Calculations with PBEsol in CP2K 2026.2 give the degree of spin polarisation near the Fermi level, maximum atomic spin moment and density of states near the Fermi level of 14 crystals that contain vanadium, collected in the table below. Structural relaxation was done beforehand, with rev-vdW-DF2.

\begin{tabular}{lrrrr}
\hline
crystal & structure & degree of spin polarisation (\%) & max. spin moment of an atom (μB) & DOS within 0.2 eV of the Fermi level (states/eV per atom) \\
\hline
VWS4 & P-6m2 & 34.40 & 0.77 & 0.330 \\
VPtTe2Se2 & P-6m2 & 23.51 & 0.87 & 0.656 \\
VReSe2S2 & P-6m2 & 21.77 & 0.93 & 0.669 \\
VReTe2S2 & P-6m2 & 23.39 & 0.95 & 0.662 \\
VReTe2Se2 & P-6m2 & 26.68 & 1.05 & 0.586 \\
VWSe4 & P-6m2 & 29.40 & 1.10 & 0.233 \\
VWTeSe3 & P3m1 & 46.02 & 1.16 & 0.301 \\
NbVTe2Se2 & P-6m2 & 0.42 & 1.24 & 0.708 \\
ZrTiVS6 & P3m1 & 57.99 & 1.33 & 0.252 \\
ZrNbVS6 & P3m1 & 34.51 & 1.33 & 0.430 \\
VPbAsN & P3m1 & 15.04 & 1.36 & 0.492 \\
VPtS4 & P-3m1 & 71.09 & 1.43 & 0.348 \\
VGe2Bi & R3m & 9.66 & 1.71 & 0.593 \\
VSnBiTe4 & R3m & 85.89 & 2.69 & 0.485 \\
\hline
\end{tabular}

Where the degree of spin polarisation near the Fermi level is higher, the density of states near the Fermi level is mostly lower. The tendency has exceptions, among them VSnBiTe4 and VWSe4. Although the degree of spin polarisation near the Fermi level of VSnBiTe4 is higher, at 85.89 % against 29.40 %, its density of states near the Fermi level is higher: 0.485 states/eV per atom against 0.233 states/eV per atom. Looking at density of states near the Fermi level alone, NbVTe2Se2 leads with 0.708 states/eV per atom, and VWSe4 trails with 0.233 states/eV per atom.